## Band gaps for a set of crystals of two elements

We calculated band gaps for 10 crystals of two elements. The method was HSE06@PBE, and the program was GPAW. The geometries used here were relaxed with r2SCAN first. The mean atomic mass column is derived from the formula alone.

\begin{tabular}{lrrr}
\hline
crystal & structure & mean atomic mass (u) & band gap (eV) \\
\hline
InP & wurtzite & 72.9 & 1.3 \\
SiGe3 & Imm2 & 61.5 & 0.6 \\
Sb2O3 & Fdd2 & 58.3 & 4.1 \\
SnO2 & C222\_1 & 50.2 & 3.9 \\
ZrO2 & Pbcn & 41.1 & 6.3 \\
Ge3N4 & I-43d & 39.1 & 3.3 \\
BP & zinc blende & 20.9 & 2.0 \\
MgO & rock salt & 20.2 & 6.6 \\
SiO2 & Cc & 20.0 & 7.5 \\
SiO2 & Cmcm & 20.0 & 7.3 \\
\hline
\end{tabular}

Of all entries, SiO2 (Cc) has the largest band gap (7.5 eV). SiGe3 has the smallest (0.6 eV). Sorting by the mean atomic mass roughly sorts the crystals by the band gap in reverse. Sb2O3 and BP go against the tendency. The mean atomic mass is higher for Sb2O3, at 58.3 u against 20.9 u. Its band gap is still larger, at 4.1 eV against 2.0 eV. The 6 crystals that contain oxygen have a mean band gap of 6.0 eV. The others average 1.8 eV.